Crystals with the antifluorite structure: Grüneisen parameter and lattice parameter a

This table summarizes calculated values of Grüneisen parameter and lattice parameter a for 10 crystals with the antifluorite structure. Each value comes from PBE, as implemented in VASP 6.6.1.

| crystal | Grüneisen parameter at 300 K | a (Å) |
|---|---|---|
| Be2C | 1.3 | 4.331 |
| Mg2Ge | 1.4 | 6.414 |
| Be2B | 1.1 | 4.570 |
| Al2Pt | 1.6 | 5.944 |
| Al2Au | 1.7 | 6.058 |
| Li2S | 1.3 | 5.712 |
| Ir2P | 2.7 | 5.590 |
| Ru2P | 2.1 | 5.544 |
| Al2Cu | 1.6 | 5.786 |
| Na2S | 1.3 | 6.559 |

There is no evident connection here between the Grüneisen parameter and the lattice parameter a. Of all entries, Ir2P shows the largest Grüneisen parameter and Be2B the smallest.